Crystals that contain lithium: band gap, density and volume per atom

Set out below are the band gap, density and volume per atom of 11 crystals that contain lithium. Every value was calculated with VASP 6.6.1, using r2SCAN.

| crystal | band gap (eV) | density (g/cm³) | volume per atom (Å³) |
|---|---|---|---|
| LiPt3 (Cu3Au type) | 0.000 | 17.222 | 14.3 |
| LiBi (NiAs type) | 0.000 | 7.752 | 23.1 |
| LiY2Pt (Heusler) | 0.000 | 7.246 | 21.8 |
| LiBiSe3 (R-3c) | 0.000 | 5.892 | 25.5 |
| Li2AgP (P6_3/mmc) | 0.000 | 4.103 | 15.5 |
| LiSbSe2 (P3m1) | 0.657 | 4.059 | 29.3 |
| LiAlGe (half-Heusler) | 0.284 | 3.342 | 17.6 |
| Li6Br3N (P-3m1) | 2.579 | 3.047 | 16.1 |
| Li7Sn2 (Cmmm) | 0.000 | 3.014 | 17.5 |
| Li2Se (antifluorite) | 3.477 | 2.871 | 17.9 |
| Li4SiGeS6 (P1) | 3.045 | 2.243 | 19.8 |

Taken as a whole, the table shows the density decreasing as the band gap increases, albeit not in every case. The tendency does not hold for LiSbSe2 and Li7Sn2. Although the band gap of LiSbSe2 is larger (0.657 eV as against 0.000 eV), its density of 4.059 g/cm³ is higher than the 3.014 g/cm³ of Li7Sn2. The extremes of density are found in LiPt3 (17.222 g/cm³) and Li4SiGeS6 (2.243 g/cm³).